The table below collects the volume per atom, density and minimum direct gap for 13 crystals of three elements, computed with r2SCAN+D4 in VASP 6.6.1. The mean atomic mass column isn't a calculated result, since it simply follows from the formula.

```
crystal,structure,volume per atom (Å³),density (g/cm³),minimum direct gap (eV),mean atomic mass (u)
MgB2H8,P4_2nm,8.3,0.979,5.79,4.91
NaHO,Cmcm,10.2,2.172,3.77,13.33
AlPO4,I-4,14.9,2.267,6.62,20.33
MgH2O2,P-3m1,7.8,2.490,5.31,11.66
Al2AsP,R3m,21.4,3.096,2.61,39.96
CsKSe,half-Heusler,44.4,3.131,2.64,83.66
GaB3N4,Imm2,10.4,3.142,2.58,19.77
Na3TeF,Pm-3m,20.1,3.569,3.38,43.11
Rb3TeF,Pm-3m,33.4,4.005,2.83,80.60
Ga2TeSe,P6_3mc,27.6,5.211,0.87,86.50
In2TeSe,P6_3mc,33.1,5.463,0.60,109.05
Zn2TeSe,P-4m2,25.3,5.537,1.50,84.33
BiSbTe3,R-3m,34.1,6.939,0.50,142.71
```

Broadly, crystals with a higher mean atomic mass also have a higher density, though not every pair follows this. Not every pair fits. With 39.96 u, Al2AsP has a higher mean atomic mass than GaB3N4 (19.77 u), and still its density of 3.096 g/cm³ is lower than that of GaB3N4, 3.142 g/cm³. Here the relation is simple. Density equals mean atomic mass over volume per atom, and with u and Å³ the factor 1.6605 converts the result to g/cm³. If we take just the 6 crystals that contain tellurium, their density averages 5.121 g/cm³, against 2.468 g/cm³ for the other crystals. A pair worth pointing out is CsKSe and Zn2TeSe, whose mean atomic mass is nearly equal at 83.66 u and 84.33 u while their density clearly isn't, at 3.131 g/cm³ and 5.537 g/cm³.